The table below lists the band gap, volume per atom, effective electron mass and effective hole mass of 6 crystals of space group Pc, calculated with rev-vdW-DF2 in VASP.

\begin{tabular}{lrrrr}
\hline
crystal & band gap (eV) & volume per atom (Å³) & electron mass (mₑ) & hole mass (mₑ) \\
\hline
Sn2Se3S & 0.5 & 25.5 & 0.296 & 1.06 \\
Ge4Se3S & 0.8 & 22.9 & 0.238 & 0.45 \\
SnSeS & 1.0 & 28.9 & 0.200 & 0.43 \\
GeSeS & 1.2 & 25.9 & 0.535 & 0.47 \\
GePbO2 & 1.6 & 17.8 & 0.591 & 1.55 \\
SnPbCl2O2 & 2.2 & 21.1 & 0.870 & 2.00 \\
\hline
\end{tabular}

At the top of the range for volume per atom is SnSeS, with 28.9 Å³. At the bottom is GePbO2, with 17.8 Å³. As the effective hole mass becomes larger, the volume per atom mostly becomes smaller, with some exceptions. Compare Sn2Se3S with Ge4Se3S: Sn2Se3S has the larger effective hole mass (1.06 mₑ against 0.45 mₑ) but the larger volume per atom (25.5 Å³ against 22.9 Å³).